Results for crystals of space group I4/mmm: volume per atom and Fermi velocity

The table below lists the volume per atom and Fermi velocity of 9 crystals of space group I4/mmm, as calculated with r2SCAN in VASP 6.6.1. The values of mean atomic mass were taken from the formulas and are not outputs of the calculations.

```
crystal  volume per atom (Å³)  mean Fermi velocity (×10⁵ m/s)  mean atomic mass (u)
HgSb3                    26.7                            10.5                141.47
TiSi2                    14.1                             4.9                 34.68
Zn3In                    17.2                            16.0                 77.74
Zn3Cd                    16.3                            14.1                 77.14
GaCu2                    12.6                            11.2                 65.61
MgAu2                    17.5                            11.5                139.41
MgCu2                    13.8                            10.4                 50.47
Au                       17.8                            14.6                196.97
Pt2Mo                    15.5                             2.4                162.04
```

The largest volume per atom in the table belongs to HgSb3 (26.7 Å³). The smallest belongs to GaCu2 (12.6 Å³). The data indicate that volume per atom and mean atomic mass tend to increase together. A larger volume per atom is mostly accompanied by a higher mean atomic mass. This does not hold for TiSi2 and GaCu2. The volume per atom is 14.1 Å³ for TiSi2 and 12.6 Å³ for GaCu2, whereas the mean atomic mass is 34.68 u for TiSi2 and 65.61 u for GaCu2, so that the mean atomic mass of TiSi2 is lower.